Below are 10 films with (010) faces. The columns give their surface energy and density of states near the Fermi level. These values come from PBEsol calculations in GPAW 26.7.0.

```
crystal         crystal structure    film  surface energy (J/m²)  DOS within 0.2 eV of the Fermi level (states/eV per atom)
NiSi2P3(010)                 Imm2  11.1 Å                  0.940                                                        0.4
CuPtSn2(010)                 Pnnm   7.0 Å                  1.065                                                        0.5
CuIrGe2(010)                 Pnnm   6.6 Å                  1.377                                                        0.6
MoSi2C3(010)                 Imm2  14.4 Å                  1.720                                                        0.4
TiTaAl4(010)                 Amm2   3.9 Å                  1.997                                                        0.7
TaWSi2Ge2(010)               Amm2   9.3 Å                  2.205                                                        0.6
TaNbCS(010)                  Imm2   9.5 Å                  2.627                                                        0.5
ZrRuSi2(010)               Pmc2_1   7.1 Å                  2.703                                                        0.9
NiRuGe2(010)               Pmc2_1   6.2 Å                  2.722                                                        0.6
Fe3Co(010)                   Immm   4.0 Å                  2.740                                                        1.0
```

The surface energy mostly grows with the density of states near the Fermi level. A few crystals may break this pattern. An exception: CuIrGe2(010) has a density of states near the Fermi level of 0.6 states/eV per atom, above the 0.5 states/eV per atom of TaNbCS(010). Its surface energy, 1.377 J/m², is lower than the 2.627 J/m² of TaNbCS(010).